**Table of calculated density, maximum zone-centre phonon frequency without LO shift and minimum optical phonon frequency: crystals that contain niobium**

The table lists the density, maximum zone-centre phonon frequency without LO shift and minimum optical phonon frequency of 7 crystals that contain niobium, calculated with SevenNet-l3i5 in SevenNet 0.13.0.

```json
[
  {"crystal": "Li2TaNbSe6 (R3)", "density (g/cm³)": 5.593, "max. phonon at Γ, no LO shift (cm⁻¹)": 269.11, "min. optical phonon at Γ (cm⁻¹)": 46},
  {"crystal": "ScNbO4 (P2_1)", "density (g/cm³)": 4.941, "max. phonon at Γ, no LO shift (cm⁻¹)": 759.73, "min. optical phonon at Γ (cm⁻¹)": 108},
  {"crystal": "Zr4NbO10 (Immm)", "density (g/cm³)": 6.067, "max. phonon at Γ, no LO shift (cm⁻¹)": 618.55, "min. optical phonon at Γ (cm⁻¹)": -159},
  {"crystal": "TiNbN2 (P3m1)", "density (g/cm³)": 5.442, "max. phonon at Γ, no LO shift (cm⁻¹)": 525.85, "min. optical phonon at Γ (cm⁻¹)": 120},
  {"crystal": "Nb6PbSe16 (Amm2)", "density (g/cm³)": 5.404, "max. phonon at Γ, no LO shift (cm⁻¹)": 256.29, "min. optical phonon at Γ (cm⁻¹)": -40},
  {"crystal": "NaNb2HO6 (R3)", "density (g/cm³)": 4.096, "max. phonon at Γ, no LO shift (cm⁻¹)": 1316.38, "min. optical phonon at Γ (cm⁻¹)": -1600},
  {"crystal": "NbAs (I4_1md)", "density (g/cm³)": 7.806, "max. phonon at Γ, no LO shift (cm⁻¹)": 245.53, "min. optical phonon at Γ (cm⁻¹)": 129}
]
```

Ranking the crystals by maximum zone-centre phonon frequency without LO shift and by density gives broadly opposite orders, with a higher maximum zone-centre phonon frequency without LO shift usually meaning a lower density. The tendency does not hold between Zr4NbO10 and Nb6PbSe16: the maximum zone-centre phonon frequency without LO shift is 618.55 cm⁻¹ for Zr4NbO10 and 256.29 cm⁻¹ for Nb6PbSe16, but the density is 6.067 g/cm³ for Zr4NbO10 and 5.404 g/cm³ for Nb6PbSe16, so Zr4NbO10 has the higher density. The density ranges from 4.096 g/cm³ for NaNb2HO6 to 7.806 g/cm³ for NbAs.

Where the table shows a negative phonon frequency, the calculation has produced an imaginary frequency. This tells us that the structure is unstable in its present form.